This section collects the density of states near the Fermi level and surface energy of 17 films with (110) faces. Every value was obtained from PBE calculations carried out in VASP.

| crystal | crystal structure | film | DOS within 0.2 eV of the Fermi level (states/eV per atom) | surface energy (J/m²) |
|---|---|---|---|---|
| Nb(110) | bcc | 4.7 Å | 1.390 | 2.10 |
| MnInNi2(110) | Heusler | 8.6 Å | 0.656 | 1.29 |
| AlPt(110) | P2_13 | 10.4 Å | 0.366 | 1.70 |
| Ti2Nb5(110) | C2/m | 9.0 Å | 1.500 | 2.13 |
| CoNiSi2(110) | Pmm2 | 8.7 Å | 0.584 | 1.24 |
| TiNbRu2(110) | P4/mmm | 6.6 Å | 0.770 | 2.28 |
| Fe3Co2Ni(110) | P4/mmm | 4.1 Å | 0.698 | 2.00 |
| MnAlAu2(110) | Heusler | 4.5 Å | 0.495 | 0.93 |
| NiCuIrRu(110) | Pmm2 | 8.7 Å | 1.162 | 2.03 |
| Mg2ZnPd(110) | Heusler | 11.4 Å | 0.400 | 0.89 |
| InSn(110) | P4/mmm | 4.7 Å | 0.709 | 0.42 |
| Co(110) | fcc | 12.4 Å | 1.178 | 2.44 |
| AlRh(110) | CsCl type | 8.5 Å | 0.427 | 1.83 |
| InSe(110) | rock salt | 10.5 Å | 0.400 | 0.22 |
| AlGaAu(110) | half-Heusler | 10.8 Å | 0.371 | 0.90 |
| NbMnN(110) | I4_1md | 7.4 Å | 0.707 | 1.94 |
| V2CN(110) | P4/mmm | 10.3 Å | 0.712 | 1.04 |

Among all entries, the highest surface energy is found for Co(110) and the lowest surface energy for InSe(110), with values of 2.44 J/m² and 0.22 J/m² respectively. On the whole, the surface energy follows the density of states near the Fermi level, with crystals of higher density of states near the Fermi level mostly showing a higher surface energy. A counterexample is provided by InSn(110), whose density of states near the Fermi level of 0.709 states/eV per atom is higher than the 0.366 states/eV per atom of AlPt(110), while its surface energy of 0.42 J/m² is lower than that of AlPt(110), which is 1.70 J/m². NbMnN(110) and V2CN(110) have almost the same density of states near the Fermi level, 0.707 states/eV per atom and 0.712 states/eV per atom, yet their values of the surface energy differ clearly, at 1.94 J/m² and 1.04 J/m².